**Crystals that contain selenium: effective hole mass, elastic constant C11, density and shear modulus**

Values of effective hole mass, elastic constant C11, density and shear modulus for 6 crystals that contain selenium are given below. They were computed with VASP 6.6.1 using LDA. Densities from LDA are usually slightly too high, because its volumes are slightly smaller than measured.

| crystal | hole mass (mₑ) | C11 (GPa) | density (g/cm³) | shear modulus (GPa) |
|---|---|---|---|---|
| CsKCdSe2 (P-4m2) | 1.0 | 41.5 | 4.5 | 9.21 |
| Li3PSe4 (I-42m) | 0.9 | 44.3 | 3.5 | 8.89 |
| MgZnSe2 (P6_3mc) | 0.3 | 89.6 | 4.4 | 20.45 |
| Zn3Te2Se (I-4m2) | 0.2 | 103.6 | 5.8 | 26.94 |
| Zn3CdSe3S (R3m) | 0.2 | 112.1 | 5.4 | 26.51 |
| Si2SeS3 (P-3m1) | 0.5 | 197.4 | 3.5 | 31.15 |

The largest value of elastic constant C11 belongs to Si2SeS3 (197.4 GPa), the smallest to CsKCdSe2 (41.5 GPa). A higher elastic constant C11 mostly goes with a higher shear modulus. The tendency does not hold for Li3PSe4 compared with CsKCdSe2. Although Li3PSe4 has the higher elastic constant C11 (44.3 GPa, against 41.5 GPa for CsKCdSe2), its shear modulus of 8.89 GPa is lower than the 9.21 GPa of CsKCdSe2.